**Notes on crystals of three elements: densities**

We consider 10 crystals of three elements. Their densities were computed in the unnamed code at the PBE level and are listed below. The mean atomic mass in the table was not computed. It is fixed by the chemical formula.

```
crystal   structure  density (g/cm³)  mean atomic mass (u)
Y2InPb5      I4/mmm             9.61                166.08
AlInPt5      P4/mmm            15.89                159.60
TaWTe8         P422             7.58                138.56
In4NiAg        I422             8.20                104.31
ScAuSi        P-6m2             8.34                 90.00
CdPb2F6      I4/mmm             7.28                 71.20
Ti2Nb3N5       R-3m             7.15                 44.45
FeCuSi4        R-3m             4.67                 38.62
Sc3InN4      P4/mmm             5.33                 38.21
MgRuO3          R3c             5.43                 34.67
```

Crystals with a higher density tend to have a higher mean atomic mass as well. The rule is not strict. Not every pair follows this. ScAuSi has a density of 8.34 g/cm³, and TaWTe8 one of 7.58 g/cm³. The mean atomic mass of ScAuSi is lower, however, at 90.00 u compared with 138.56 u. The atoms of TaWTe8 are heavier than those of ScAuSi. Even so, TaWTe8 is less dense. Each atom takes up more room, with 30.35 Å³ against 17.91 Å³. This fully accounts for the difference. MgRuO3 is a further exception. Its density is higher than that of FeCuSi4, 5.43 g/cm³ against 4.67 g/cm³. Yet its mean atomic mass is lower, 34.67 u against 38.62 u. For FeCuSi4, the volume per atom is 13.73 Å³. For MgRuO3, it is 10.60 Å³. This difference outweighs the heavier atoms of FeCuSi4. As a result, FeCuSi4 is the less dense crystal. Among these crystals, the density of AlInPt5 is highest, namely 15.89 g/cm³. That of FeCuSi4 is lowest, namely 4.67 g/cm³. Of the crystals listed, 4 contain indium. Their mean density is 9.76 g/cm³. The mean for the remainder is 6.74 g/cm³.